## Screening of crystals that contain tellurium by band gap and formation energy

Here are 7 crystals that contain tellurium with their band gap and formation energy. Every value was computed with PBE, and the runs were done in GPAW 26.7.0.

| crystal | structure | band gap (eV) | formation energy (eV/atom) |
|---|---|---|---|
| CaTe | rock salt | 1.58 | -1.645 |
| CsYCdTe3 | Cmcm | 1.57 | -1.111 |
| SnPb3Te3Se | P4/mmm | 0.00 | -0.395 |
| In2Te3 | R-3m | 0.00 | -0.247 |
| GeTe | R3m | 0.55 | -0.097 |
| Ga2TeSe | Pbcm | 0.19 | -0.336 |
| Ba3Te2Se | P-6m2 | 1.83 | -1.816 |

On the whole, the band gap and the formation energy run against each other: where the band gap is larger, the formation energy tends to be lower. Compare GeTe with SnPb3Te3Se: the band gap is larger for GeTe (0.55 eV against 0.00 eV), while the formation energy is higher (-0.097 eV/atom against -0.395 eV/atom).